**Calculated maximum atomic spin moment and density of states near the Fermi level for films that contain oxygen**

The table lists maximum atomic spin moment and density of states near the Fermi level for 9 films that contain oxygen, calculated with PBEsol in SIESTA. Before these calculations, the structures were relaxed with r2SCAN.

```
crystal           crystal structure    film  max. spin moment of an atom (μB)  DOS within 0.2 eV of the Fermi level (states/eV per atom)
TiRuO4(010)                    Cmmm   9.9 Å                              0.92                                                      0.542
VO2(101)                   P4_2/mnm  11.9 Å                              1.35                                                      0.359
La2CoCuO6(11-20)                R-3   5.5 Å                              1.94                                                      0.410
Sr2VO4(001)                  I4/mmm   6.3 Å                              0.68                                                      0.385
TiFeO3(0001)                    R-3   9.2 Å                              3.60                                                      0.479
Ba2FeBiO6(110)                Fm-3m  11.7 Å                              2.61                                                      0.060
NaNiO2(100)                    C2/m   7.5 Å                              0.61                                                      0.432
Sr2FeO3(001)                   Immm  12.4 Å                              2.81                                                      0.498
NbCrO4(100)                   I-4m2   5.8 Å                              2.63                                                      0.269
```

The densities of states near the Fermi level do not follow the maximum atomic spin moments in any recognisable pattern. Of the crystals in the table, 3 contain iron. Their mean maximum atomic spin moment is 3.01 μB, and that of the others is 1.35 μB.